The table lists the calculated elastic constant C12 and volume per atom of 12 crystals of three elements. All values were obtained with PBE in the unnamed plane-wave code.

```
crystal,C12 (GPa),volume per atom (Å³)
Na4LiF5 (I4/mmm),28.54,12.2
MgTl2As2 (R-3m),21.76,27.8
ZrSiC2 (P6_3mc),86.27,13.5
K2WCl6 (Fm-3m),9.60,27.8
Cs2TiCl6 (Fm-3m),6.27,33.1
ZnNiSe2 (R-3m),58.76,17.4
TiNbMo2 (Heusler),148.13,16.3
Al6BiSb5 (P-4m2),18.58,30.6
Sc3Ga5N8 (P3m1),103.55,12.8
GaAlSb2 (R3m),27.72,30.1
KLuS2 (R-3m),23.97,25.1
TiAl2Pt (Heusler),119.42,15.2
```

In general, a higher elastic constant C12 is accompanied by a smaller volume per atom. An exception to this trend is TiNbMo2: its elastic constant C12 is higher than that of Na4LiF5 (148.13 GPa vs 28.54 GPa), yet its volume per atom is larger (16.3 Å³ vs 12.2 Å³). The volume per atom is largest for Cs2TiCl6 (33.1 Å³) and smallest for Na4LiF5 (12.2 Å³).